# Point defects in crystals that contain oxygen and their computed maximum atomic spin moment and gap between filled and empty levels

The maximum atomic spin moment and gap between filled and empty levels shown in the table for 8 point defects in crystals that contain oxygen are not measured but computed, using RPBE as implemented in GPAW. Before these calculations, the crystal structures had been relaxed with a different method, namely PBEsol.

| crystal | crystal structure | defect | max. spin moment of an atom (μB) | gap between filled and empty levels (eV) |
|---|---|---|---|---|
| Ga2O3 | R-3c | Ga vacancy, cell of 39 atoms | 0.3 | 0.000 |
| ZrHfO4 | P2_1/m | 12.5% N | 0.2 | 0.315 |
| MgTiB2O6 | R-3 | 25% Cu | 0.7 | 0.000 |
| TiSnO4 | F-43m | Sb-doped, cell of 24 atoms | 0.2 | 0.116 |
| SrTiO3 | cubic perovskite | Ti-on-Sr antisite, cell of 40 atoms | 1.4 | 0.000 |
| Y2TaNbO8 | C2 | Nb interstitial, cell of 25 atoms | 0.3 | 0.252 |
| AlH6ClO4 | C2/c | Se-doped, cell of 48 atoms | 0.4 | 0.620 |
| AlGaCu2O4 | P-3m1 | Al vacancy, cell of 31 atoms | 0.2 | 0.000 |

Comparing the gap between filled and empty levels with the maximum atomic spin moment across the table, we find no consistent pattern connecting them. A mean gap between filled and empty levels of 0.039 eV is found for the 3 crystals that contain titanium, against 0.237 eV for all the rest.